Calculated values (PBEsol, the unnamed code) of the basal-plane phonon-limited resistivity at 300 K, electron mean free path at 300 K and mean nearest-neighbour distance are tabulated for 9 crystals of space group R-3m.

| crystal | basal-plane phonon-limited resistivity at 300 K (μΩ cm) | electron mean free path at 300 K (nm) | mean nearest-neighbour distance (Å) |
|---|---|---|---|
| NbW4 | 4 | 23 | 2.7380 |
| W3Mo2 | 5 | 15 | 2.7214 |
| InAg2 | 6 | 15 | 2.8738 |
| PtIr | 8 | 6 | 2.7286 |
| Sc2PSe | 14 | 9 | 2.6253 |
| Li5Zn2 | 21 | 5 | 2.6567 |
| Ti2AlN | 22 | 9 | 2.2557 |
| TiVC2 | 24 | 5 | 2.0871 |
| Nb2AlC | 27 | 5 | 2.3468 |

Of all entries, the mean nearest-neighbour distance is largest for InAg2, at 2.8738 Å, and smallest for TiVC2, at 2.0871 Å. A larger mean nearest-neighbour distance tends to go with a lower basal-plane phonon-limited resistivity at 300 K, though not in every case. Against the tendency, the basal-plane phonon-limited resistivity at 300 K of InAg2 is higher than that of NbW4 (6 μΩ cm against 4 μΩ cm), although InAg2 has the larger mean nearest-neighbour distance (2.8738 Å against 2.7380 Å).